**Crystals that contain nickel compared by shear modulus, longitudinal speed of sound and density**

Here we turn to 8 crystals that contain nickel. Their shear modulus, longitudinal speed of sound and density, as calculated with PET-OMat-S in UPET 0.3.1, are listed in the table that follows. The mean atomic mass in the table is not a result of the calculations but follows directly from the formula.

```
crystal       structure  shear modulus (GPa)  mean atomic mass (u)  longitudinal speed of sound (km/s)  density (g/cm³)
ZrNi2PdSi4           Pm                51.20                  53.4                                5.77            6.171
Ti2Ta2Al5Ni        P4mm                71.49                  65.1                                5.74            6.933
CoNiCu2            Imm2                66.88                  61.2                                5.37            9.004
CoNi2Cu2           R-3m                74.21                  60.7                                5.49            9.037
Ni3Ge        Cu3Au type                87.68                  62.2                                5.81            9.090
Co10NiIr           P3m1                99.43                  70.0                                5.45           10.298
Ni6PdPt          P4/mmm                84.52                  81.7                                5.24           11.254
Ta8Ni3Pt           I4/m                78.74                 151.6                                4.52           15.553
```

In the table, Co10NiIr has the highest shear modulus and ZrNi2PdSi4 the lowest, with values of 99.43 GPa and 51.20 GPa respectively. In most cases, a crystal with a higher shear modulus also has a higher density, though this should be read as a tendency rather than a strict rule. Ni3Ge is one case that doesn't fit. Its shear modulus of 87.68 GPa is higher than the 78.74 GPa of Ta8Ni3Pt. Its density of 9.090 g/cm³ is lower than the 15.553 g/cm³ of Ta8Ni3Pt.